Here we consider 16 crystals that contain gallium and report their formation energy and density, which were calculated at the r2SCAN level with VASP.

| crystal | formation energy (eV/atom) | density (g/cm³) |
|---|---|---|
| Al4Ga2Sb5As (Cm) | −0.28 | 4.6 |
| GaInTeS (Fmmm) | −0.32 | 5.1 |
| Ga6As5N (P31m) | −0.40 | 5.5 |
| Al2GaAs3 (P3m1) | −0.57 | 4.2 |
| Y2AlGaN4 (P3m1) | −1.27 | 4.7 |
| Ga2InP3 (Cm) | −0.45 | 4.4 |
| GaAlSb2 (Pmn2_1) | −0.24 | 4.8 |
| GaCuSi2O6 (R3) | −2.20 | 5.3 |
| GaIn4Sb5 (I-4) | −0.24 | 5.6 |
| Y2GaInO6 (R3) | −2.86 | 5.9 |
| Sc2AlGaAs4 (Amm2) | −0.74 | 3.9 |
| AlGaInSb2As (C222) | 0.05 | 6.3 |
| ScGaCu2O4 (R-3m) | −2.05 | 5.3 |
| GaSbAsP (R3m) | −0.05 | 4.3 |
| Ga4SbP2N (P-4m2) | −0.23 | 5.1 |
| GaAlAs2 (Cm) | −0.53 | 4.5 |

The highest density in the table belongs to AlGaInSb2As (6.3 g/cm³), and the lowest to Sc2AlGaAs4 (3.9 g/cm³). The density does not follow the formation energy in any recognizable way across these crystals. For the 5 entries that contain indium, the mean density comes to 5.5 g/cm³. The other entries average 4.7 g/cm³.